The formation energy and mean nearest-neighbour distance of crystals that contain phosphorus

The following table holds the formation energy and mean nearest-neighbour distance of 9 crystals that contain phosphorus. Each value was obtained from a PBEsol+D3(BJ)-ATM calculation in the unnamed plane-wave code.

```
crystal,formation energy (eV/atom),mean nearest-neighbour distance (Å)
Ga4SbP3 (P-43m),-0.244,2.390
In4SbP3 (P-43m),-0.077,2.572
Ga2In2SbP3 (Cmm2),-0.141,2.444
Ga3InSbP3 (R3m),-0.186,2.416
In3AsP2 (P3m1),-0.145,2.537
GaIn3SbP3 (R3m),-0.107,2.468
Ga3AsP2 (P3m1),-0.338,2.350
Al4GaAs4P (R3m),-0.377,2.408
Al3AsP2 (P3m1),-0.466,2.364
```

Crystals with a higher formation energy tend to have a larger mean nearest-neighbour distance as well. One exception is Ga4SbP3. Its formation energy of -0.244 eV/atom exceeds the -0.377 eV/atom of Al4GaAs4P, but its mean nearest-neighbour distance (2.390 Å) is smaller than that of Al4GaAs4P (2.408 Å). Down the group, the mean nearest-neighbour distance follows no single direction: Al3AsP2 2.364 Å, Ga3AsP2 2.350 Å, In3AsP2 2.537 Å.